Computed lattice parameter b, lattice parameter c and volume per atom of crystals of space group Pca2_1

Listed below are 7 crystals of space group Pca2_1 with their lattice parameter b, lattice parameter c and volume per atom, all calculated with LDA in CP2K.

```
crystal  b (Å)  c (Å)  volume per atom (Å³)
InAlN2   6.686  5.254                12.397
AlBN2    5.845  4.399                 7.650
ZrSe2    6.294  6.337                22.028
ZrS2     5.960  6.030                18.954
GaAlN2   6.242  5.064                10.680
ScAlN2   6.993  4.547                11.337
ZrO2     5.015  5.028                10.949
```

As a rule, though not always, the entries with a larger volume per atom also show a larger lattice parameter c. For ScAlN2 (volume per atom 11.337 Å³, lattice parameter c 4.547 Å) and GaAlN2 (volume per atom 10.680 Å³, lattice parameter c 5.064 Å), the tendency fails: the larger volume per atom belongs to ScAlN2, yet its lattice parameter c is smaller.